**Computed Fermi velocity and formation energy of crystals of three elements**

Below are the Fermi velocity and formation energy of 8 crystals of three elements. All values come from PBE calculations run in VASP.

| crystal | mean Fermi velocity (×10⁵ m/s) | formation energy (eV/atom) |
|---|---|---|
| TlCdAg2 (Pmm2) | 10.04 | 0.07 |
| Li2MgIn (Heusler) | 9.97 | -0.24 |
| GaInAs2 (C2/m) | 6.98 | -0.02 |
| AlCu2Pt (P2/m) | 6.41 | -0.42 |
| CuHg2Ir (P4/mmm) | 6.07 | 0.41 |
| LiTiPt2 (Heusler) | 5.28 | -0.82 |
| Ti2RhRu (P4/mmm) | 3.66 | -0.72 |
| TaVP2 (Imm2) | 2.56 | -0.87 |

As a rule of thumb for this table, the higher the Fermi velocity, the higher the formation energy, although the trend is not strict. One exception is Li2MgIn compared with CuHg2Ir: Li2MgIn has the higher Fermi velocity of the two (9.97 ×10⁵ m/s against 6.07 ×10⁵ m/s), yet its formation energy is lower (-0.24 eV/atom against 0.41 eV/atom). The Fermi velocity is highest for TlCdAg2 (10.04 ×10⁵ m/s) and lowest for TaVP2 (2.56 ×10⁵ m/s).